**Results for crystals that contain manganese: volume per atom, maximum atomic spin moment, formation energy and band gap on the k-point mesh**

The following table covers 14 crystals that contain manganese. It shows their calculated volume per atom, maximum atomic spin moment, formation energy and band gap on the k-point mesh, obtained with PBE+U in VASP 6.6.1. A gap below 0.1 eV counts as zero.

| crystal | structure | volume per atom (Å³) | max. spin moment of an atom (μB) | formation energy (eV/atom) | gap on the k-point mesh (eV) |
|---|---|---|---|---|---|
| MnCrSbO6 | P4_2nm | 10.8 | 3.06 | −2.00 | 0.71 |
| Mn2CdP2O10 | Fddd | 11.4 | 3.62 | −2.12 | 0.00 |
| YMn4Co3O12 | Im-3 | 10.2 | 3.62 | −1.95 | 0.00 |
| SrMn4Cu3O12 | Im-3 | 10.3 | 3.75 | −1.71 | 0.00 |
| K3NaMnO4 | C2/c | 20.0 | 3.79 | −1.60 | 0.44 |
| Na2Mn5O10 | P-1 | 12.8 | 3.88 | −1.96 | 0.00 |
| Sr2MnFeO5 | Fmmm | 14.0 | 4.16 | −2.48 | 0.00 |
| K3Mn2FeO6 | P-1 | 16.6 | 4.21 | −1.88 | 2.35 |
| Li4Mn5Fe3O16 | Cm | 10.2 | 4.30 | −1.95 | 0.42 |
| MnFe2Cu3O6 | P-1 | 10.8 | 4.47 | −1.25 | 0.34 |
| Rb2Mn2Ag4O5 | P2_1/c | 17.7 | 4.52 | −1.03 | 0.73 |
| Cs2K2Mn3O5 | P-1 | 19.5 | 4.53 | −1.68 | 1.43 |
| Mn2GaBiO5 | P6_3/mmc | 14.2 | 4.60 | −1.93 | 0.88 |
| CsMnBO3 | P2_13 | 16.7 | 4.62 | −2.41 | 2.94 |

Sorting the rows by band gap on the k-point mesh reveals a pattern. Crystals whose band gap on the k-point mesh is larger tend to have a maximum atomic spin moment that is larger, though not in every case. MnCrSbO6 and Sr2MnFeO5 go against this tendency. MnCrSbO6 has the larger band gap on the k-point mesh of the two (0.71 eV and 0.00 eV), but its maximum atomic spin moment of 3.06 μB is smaller than that of Sr2MnFeO5, which is 4.16 μB. Averaged over the 3 crystals that contain potassium, the band gap on the k-point mesh is 1.41 eV. Averaged over all other crystals, it is 0.55 eV.